Take 11 films with (010) faces. Their mean nearest-neighbour distance, band gap, electron affinity and surface energy, as listed below, were obtained from r2SCAN calculations in VASP 6.6.1.

| crystal | crystal structure | film | mean nearest-neighbour distance (Å) | band gap (eV) | electron affinity (eV) | surface energy (J/m²) |
|---|---|---|---|---|---|---|
| HfSnO4(010) | Pnc2 | 4.9 Å | 1.9610 | 2.812 | 5.1 | 2.04 |
| LiGaO2(010) | Pna2_1 | 9.6 Å | 1.8395 | 3.361 | 3.4 | 1.48 |
| MgZnO2(010) | Cm | 8.2 Å | 1.9202 | 2.585 | 3.2 | 1.38 |
| ScInN2(010) | Pmc2_1 | 6.1 Å | 2.0534 | 1.518 | 3.9 | 1.36 |
| LaLuY2O6(010) | Cm | 3.6 Å | 2.1422 | 3.154 | 1.6 | 1.19 |
| YScInN3(010) | Imm2 | 9.5 Å | 2.2761 | 1.656 | 2.3 | 1.06 |
| Al4SbAs3(010) | Cm | 6.2 Å | 2.4658 | 0.506 | 5.0 | 0.81 |
| TaNbO5(010) | P2_1/m | 5.7 Å | 1.8688 | 2.732 | 3.7 | 0.78 |
| Al2InSb3(010) | Imm2 | 20.0 Å | 2.6923 | 0.831 | 4.1 | 0.64 |
| Al2In3As3P2(010) | Cm | 4.1 Å | 2.3992 | 2.142 | 3.6 | 0.59 |
| Al2Se3(010) | Cc | 13.4 Å | 2.3547 | 2.408 | 3.9 | 0.47 |

In the table, LiGaO2(010) has the largest band gap. That value is 3.361 eV. At the other end sits Al4SbAs3(010), with 0.506 eV. Put the mean nearest-neighbour distance next to the band gap. Where the mean nearest-neighbour distance is larger, the band gap is mostly smaller. LaLuY2O6(010) and MgZnO2(010) break the pattern. The mean nearest-neighbour distance of LaLuY2O6(010) is larger: 2.1422 Å against 1.9202 Å. But its band gap is larger: 3.154 eV against 2.585 eV. Al2Se3(010) and ScInN2(010) are another case. Compare the mean nearest-neighbour distance first: 2.3547 Å for Al2Se3(010) and 2.0534 Å for ScInN2(010). So Al2Se3(010) has the larger mean nearest-neighbour distance. Now the band gap: 2.408 eV for Al2Se3(010) and 1.518 eV for ScInN2(010). So the band gap of Al2Se3(010) is larger, which goes against the tendency.